The table below lists the c-axis lattice thermal conductivity at 300 K, lattice parameter c and mean nearest-neighbour distance of 6 crystals of space group R-3 that contain oxygen, calculated with PET-MAD-S 1.6 in UPET.

| crystal | c-axis lattice thermal conductivity at 300 K (W/(m K)) | c (Å) | mean nearest-neighbour distance (Å) |
|---|---|---|---|
| La2O3 | 2 | 16.5006 | 2.38 |
| Li8PbO6 | 4 | 15.6288 | 1.92 |
| Li8PtO6 | 5 | 14.9990 | 1.91 |
| Li8SnO6 | 6 | 15.2530 | 1.92 |
| MgCdC2O6 | 6 | 15.6036 | 1.47 |
| CaMgC2O6 | 6 | 15.9500 | 1.47 |

Crystals with a larger mean nearest-neighbour distance generally have a lower c-axis lattice thermal conductivity at 300 K. The tendency does not hold for Li8SnO6 and Li8PtO6: Li8SnO6 has the larger mean nearest-neighbour distance of the two, 1.92 Å against 1.91 Å, but its c-axis lattice thermal conductivity at 300 K, 6 W/(m K), is higher than that of Li8PtO6, 5 W/(m K).